The transverse speed of sound, elastic constant C11 and elastic constant C13 of 12 crystals of space group R3m that contain sulfur were calculated with SevenNet 0.13.0 at the SevenNet-l3i5 level and are collected in the table.

```
crystal,transverse speed of sound (km/s),C11 (GPa),C13 (GPa)
MgHg3Se2S2,1.50,67.17,31
Zn7Se5S2,2.21,99.69,40
AlTlSeS,1.83,86.77,28
MgGaInS4,2.17,85.39,52
MgCd3Se2S2,1.89,73.50,33
Zn5Te4S,1.94,78.97,28
Mg5Te4S,1.96,56.59,20
MgZn3Se2S2,2.29,95.39,39
ZnHgSeS,1.60,68.55,35
Mg3Zn2Se2S3,2.38,87.63,37
Zn3CdSe3S,1.96,86.31,39
MgHgS2,1.79,74.11,32
```

On the whole, the transverse speed of sound is higher where the elastic constant C11 is higher. Compare MgHgS2 and Mg5Te4S: 74.11 GPa against 56.59 GPa for the elastic constant C11, but 1.79 km/s against 1.96 km/s for the transverse speed of sound, so the transverse speed of sound of MgHgS2 is lower despite its higher elastic constant C11.

Likewise, Zn7Se5S2 has a higher elastic constant C11 than Mg3Zn2Se2S3 (99.69 GPa and 87.63 GPa respectively), although the transverse speed of sound of Zn7Se5S2, 2.21 km/s, is lower than that of Mg3Zn2Se2S3, 2.38 km/s. The elastic constant C11 hardly separates AlTlSeS (86.77 GPa) from Mg3Zn2Se2S3 (87.63 GPa), yet their transverse speeds of sound are 1.83 km/s and 2.38 km/s. Mg3Zn2Se2S3 has the highest transverse speed of sound in the table (2.38 km/s), and MgHg3Se2S2 the lowest transverse speed of sound (1.50 km/s).